# Table of band gaps for crystals of space group Pm

Using VASP with SCAN, we computed band gaps for 8 crystals of space group Pm. The values follow. The geometries come from an earlier PBEsol relaxation. Mean atomic masses come directly from the formulas, not from the calculations.

```
crystal      mean atomic mass (u)  band gap (eV)
Cs2S3N2O3                   43.80           1.29
CaZrTiPbO6                  48.24           3.33
Rb2TaNbO6                   54.08           2.44
Al2Ga4As3P3                 54.21           1.52
Co2Ni2SiGe                  55.99           0.00
Ni4PdPt3Si8                 71.94           0.00
In3Ag5O4                    78.98           0.00
CuAg4AuSn4                 116.68           0.00
```

Crystals whose band gap is larger tend to have a lower mean atomic mass. One case against the tendency is Rb2TaNbO6 versus Cs2S3N2O3: band gap 2.44 eV against 1.29 eV, but mean atomic mass 54.08 u against 43.80 u, so the mean atomic mass of Rb2TaNbO6 is higher. Crystals that contain oxygen (4 in all) average 1.77 eV in band gap, against 0.38 eV for the remaining ones.